Formation energy and density of states near the Fermi level of crystals of space group Pm

For 9 crystals of space group Pm, we calculated the formation energy and density of states near the Fermi level. The calculations used rev-vdW-DF2 and were carried out in VASP 6.6.1. The mean atomic mass is not a computed result. It follows directly from each formula.

| crystal | mean atomic mass (u) | formation energy (eV/atom) | DOS within 0.2 eV of the Fermi level (states/eV per atom) |
|---|---|---|---|
| In2BiSbTe6 | 132.60 | −0.21 | 0.1 |
| HfTiSe2S2 | 74.74 | −1.41 | 0.1 |
| HfPtTeSe3 | 123.01 | −0.73 | 0.2 |
| ZrTeSe2 | 94.19 | −0.95 | 0.2 |
| TiPtTe2Se2 | 109.35 | −0.60 | 0.2 |
| CuSnO2 | 53.56 | −0.93 | 0.3 |
| YVS6 | 41.53 | −1.03 | 0.3 |
| ReSnTe2Se2 | 119.68 | −0.07 | 0.5 |
| HfTa3Si4 | 104.21 | −0.47 | 0.5 |

At the top of the formation energy scale sits ReSnTe2Se2, with −0.07 eV/atom. At the bottom sits HfTiSe2S2, with −1.41 eV/atom. The formation energy and the mean atomic mass mostly move together. A higher formation energy usually comes with a higher mean atomic mass.

Compare HfTa3Si4 with HfPtTeSe3. The formation energy is −0.47 eV/atom for HfTa3Si4 and −0.73 eV/atom for HfPtTeSe3. The mean atomic mass is 104.21 u for HfTa3Si4 and 123.01 u for HfPtTeSe3. So HfTa3Si4 has the higher formation energy but the lower mean atomic mass. The 5 crystals that contain tellurium have a mean formation energy of −0.51 eV/atom. The others average −0.96 eV/atom.